Electron affinity and band gap of films that contain tellurium

The table below lists the electron affinity and band gap of 8 films that contain tellurium, calculated with PBE in VASP 6.6.1. All calculations start from structures previously relaxed with LDA.

```
crystal            crystal structure    film  electron affinity (eV)  band gap (eV)
Ge5Te4S(010)                      Cm   6.1 Å                    4.22           0.41
InCuTe2(110)                   I-42d   8.7 Å                    3.77           0.83
Ge2SnTe2Se(11-20)               P3m1   6.2 Å                    4.18           0.31
ZnHg4Te5(100)                   Imm2   6.7 Å                    3.85           0.99
InTlTe2(101)                  I4/mcm  10.7 Å                    4.02           0.50
MgSnTeS(11-20)                   R3m  10.1 Å                    3.82           0.60
Cs2TeCl6(111)                  Fm-3m  17.4 Å                    3.45           2.48
PbTe(110)                  rock salt  13.5 Å                    3.94           0.68
```

Where the electron affinity is larger, the band gap is usually smaller. Ge5Te4S(010) goes against the trend when set beside Ge2SnTe2Se(11-20). Its electron affinity is larger, 4.22 eV against 4.18 eV, while its band gap is larger, 0.41 eV against 0.31 eV. At the two ends of the electron affinity range stand Ge5Te4S(010), at the top with 4.22 eV, and Cs2TeCl6(111), at the bottom with 3.45 eV.